Below are elastic constant C44, density and Young's modulus for 11 crystals that contain nitrogen. These are calculated values, obtained with PET-OMat-S in UPET.

```
crystal	structure	C44 (GPa)	density (g/cm³)	Young's modulus (GPa)
BaNa2IN	P4/mmm	19.11	3.94	46
Cu3N	ReO3 type	17.50	6.14	105
Al2InAsN2	I-4m2	71.70	4.70	130
YNbSN2	P-6m2	49.56	5.30	135
Y2AlN3	P-3m1	94.43	5.42	202
MnIr3N	Pm-3m	66.82	15.72	203
ScAl2GaN4	P-42m	103.32	3.92	204
ZnSiN2	P3m1	72.77	4.68	228
TiMoN2	P4/mmm	40.75	7.24	228
TiTa2CN2	P-3m1	163.84	11.76	335
MoN	NiAs type	133.39	9.09	352
```

A higher Young's modulus tends to go with a higher elastic constant C44. This is a tendency, not a strict rule. Compare TiMoN2 with Y2AlN3. The Young's modulus is 228 GPa for TiMoN2 and 202 GPa for Y2AlN3. The elastic constant C44 is 40.75 GPa for TiMoN2 and 94.43 GPa for Y2AlN3, so TiMoN2 has the lower elastic constant C44 despite its higher Young's modulus. The highest Young's modulus is found for MoN, with 352 GPa. The lowest is found for BaNa2IN, with 46 GPa.